Calculated values of Young's modulus, density and Debye temperature are given below for 12 crystals that contain yttrium. All were obtained with PET-MAD-S 1.6 using UPET.

| crystal | structure | Young's modulus (GPa) | density (g/cm³) | elastic Debye temperature (K) |
|---|---|---|---|---|
| La3YC | Pm-3m | 48 | 5.670 | 193 |
| YAu | CsCl type | 81 | 10.184 | 202 |
| YIn3 | Cu3Au type | 69 | 7.332 | 218 |
| Y2MgAg2Sn | P3m1 | 72 | 6.232 | 243 |
| Y3ZnN | Pm-3m | 130 | 5.304 | 375 |
| YIn4N5 | R-3m | 252 | 7.937 | 499 |
| LuYN2 | P4/mmm | 315 | 8.666 | 537 |
| Y2ScInN4 | C2/m | 260 | 6.142 | 575 |
| Y2ScAlN4 | R3m | 263 | 5.197 | 646 |
| YSc2InN4 | Pmm2 | 302 | 5.802 | 656 |
| YSc2AlGaN5 | Cm | 262 | 5.136 | 665 |
| Y2Sc3N5 | Immm | 322 | 4.992 | 735 |

Where the Debye temperature is higher, the Young's modulus is, as a rule, higher too. This tendency is not followed by YSc2AlGaN5 and LuYN2. Although YSc2AlGaN5 has the higher Debye temperature (665 K against 537 K), its Young's modulus is lower (262 GPa against 315 GPa). The highest Debye temperature in the table is found for Y2Sc3N5 (735 K), the lowest for La3YC (193 K). When the 8 crystals that contain nitrogen are taken separately, their mean Debye temperature is 586 K, against 214 K for all others.